Crystals of space group Cm: band gaps

For 14 crystals of space group Cm the calculated band gaps are given below. The calculations used HSEsol and were run in VASP 6.6.1. All structures had first been relaxed using r2SCAN+D3(BJ). The mean atomic mass is fixed by the formula and is not an output of the calculations.

```
crystal       mean atomic mass (u)  band gap (eV)
TiWS4                         60.0            0.0
WMoS4                         68.0            1.4
WSnS4                         71.8            0.0
AlInSe2                       74.9            2.1
Hf2TiSe3S3                    82.0            0.9
ZrHf2TiSe6S2                  86.2            0.5
W4Se5O3                       98.2            1.1
W4Se5S3                      102.2            1.4
GeSnBi4Se8                   118.5            0.2
BiSb3Te3Se3                  119.4            0.3
Sb4Te5Se                     120.4            0.5
W4Te3Se5                     126.1            1.3
BiSb5Te9                     131.1            0.4
Bi3SbTe3Se3                  136.8            0.5
```

The mean band gap is 0.3 eV for the 4 crystals that contain bismuth and 0.9 eV for the rest. Knowing the mean atomic mass of a crystal here says little about its band gap.

Some of these crystals exist only on paper, and calculations of this kind cannot show whether all of them can be made.